The table lists the band gap and mean nearest-neighbour distance of 15 single layers that contain oxygen, calculated with PBE in VASP.

```
crystal     band gap (eV)  mean nearest-neighbour distance (Å)
Ta4SeO                0.0                                 2.51
Sr2CuI2O2             0.0                                 2.59
CdNiO2                0.0                                 2.11
NaGaO2                0.6                                 1.92
MoTeO6                0.0                                 1.84
ReWO6                 0.0                                 1.82
NbO2                  0.0                                 2.08
ZrHfSeS2O3            1.1                                 2.02
Na2Ga3InO6            0.8                                 1.94
MnPO3                 1.4                                 1.70
CrRe2MoO12            0.0                                 1.78
TaO2                  0.0                                 2.09
MgO                   2.9                                 2.00
ZnPbO2                1.7                                 2.11
ZrHfSeO5              0.7                                 1.95
```

The mean nearest-neighbour distance is largest for Sr2CuI2O2 (2.59 Å) and smallest for MnPO3 (1.70 Å). Comparing the band gap with the mean nearest-neighbour distance for these crystals gives no clear relation.